## Computed defect formation energy and outward shift of the neighbours for point defects in crystals that contain silicon

For 10 point defects in crystals that contain silicon I ran r2SCAN calculations in the unnamed code to get the defect formation energy and outward shift of the neighbours. The values are in the table.

| crystal | crystal structure | defect | defect formation energy (eV) | mean outward shift of neighbours (Å) |
|---|---|---|---|---|
| Si2Ge7Sn | R3m | Ge-on-Si antisite (next to 3 Ge and 1 Sn), cell of 40 atoms | -0.13 | 0.034 |
| TiSiC2 | Cm | C vacancy (site 6 of 10), cell of 39 atoms | 2.23 | -0.092 |
| Si7Ge4Sn | Cm | Si vacancy (site 3 of 7), cell of 23 atoms | 2.38 | 0.147 |
| Si3Ge3N8 | Cc | Si-on-Ge antisite (site 2 of 3), cell of 28 atoms | -2.46 | -0.080 |
| SiGe3 | P-4m2 | Si vacancy, cell of 31 atoms | 3.15 | -0.149 |
| TiFe4Si3 | P4/mmm | Si vacancy (site 3 of 3), cell of 31 atoms | 3.04 | 0.018 |
| SiGeSn2O8 | P2 | Ge-on-Si antisite, cell of 48 atoms | 3.00 | 0.077 |
| WSiGe | C2/m | Si-on-Ge antisite, cell of 36 atoms | -0.61 | -0.023 |
| CaMgSi2Ge2 | R3m | Ge-on-Si antisite (site 1 of 2), cell of 24 atoms | -0.15 | 0.028 |
| Si2SnC3 | Cm | C-on-Si antisite (site 3 of 4), cell of 24 atoms | 5.32 | -0.094 |

The outward shift of the neighbours of the Si vacancy in Si7Ge4Sn, 0.147 Å, is the largest outward shift of the neighbours here, while that of the Si vacancy in SiGe3, -0.149 Å, is the smallest outward shift of the neighbours. I find no clear relation between the outward shift of the neighbours and the defect formation energy in this table. Mean outward shift of the neighbours: 0.041 Å over the 4 crystals that contain tin, -0.050 Å over all others.